### Crystals that contain nickel compared by Fermi velocity, net spin moment per atom and density of states near the Fermi level

We calculated the Fermi velocity, net spin moment per atom and density of states near the Fermi level of 9 crystals that contain nickel with LDA (VWN). The calculations used FLEUR MaX-R8.1. The table gives the results. The structures come from an earlier relaxation with PBE.

```
crystal            mean Fermi velocity (×10⁵ m/s)  net moment per atom (μB)  DOS within 0.2 eV of the Fermi level (states/eV per atom)
Fe2NiRu (P4/mmm)                              1.7                      1.55                                                        1.8
Ni2Pt (I4/mmm)                                2.7                      0.53                                                        1.7
CoNiPdPt (Pmmm)                               2.6                      0.86                                                        1.5
CoNiCu2 (Cmmm)                                2.3                      0.50                                                        1.3
FeCoNi (P3m1)                                 2.4                      1.61                                                        1.1
NiO (rock salt)                               4.0                      0.00                                                        1.0
Co2NiCu (P-6m2)                               3.0                      0.99                                                        1.0
MnInNi2 (Heusler)                             4.5                      1.04                                                        0.7
MnNi2Sn (Heusler)                             4.3                      0.99                                                        0.7
```

Crystals with a higher density of states near the Fermi level tend to have a lower Fermi velocity. An exception is Ni2Pt. Its density of states near the Fermi level of 1.7 states/eV per atom is higher than the 1.3 states/eV per atom of CoNiCu2. Its Fermi velocity of 2.7 ×10⁵ m/s is higher than the 2.3 ×10⁵ m/s of CoNiCu2. The 4 crystals that contain cobalt have a mean Fermi velocity of 2.6 ×10⁵ m/s. The others have a mean of 3.4 ×10⁵ m/s. The Fermi velocity ranges from 1.7 ×10⁵ m/s for Fe2NiRu to 4.5 ×10⁵ m/s for MnInNi2.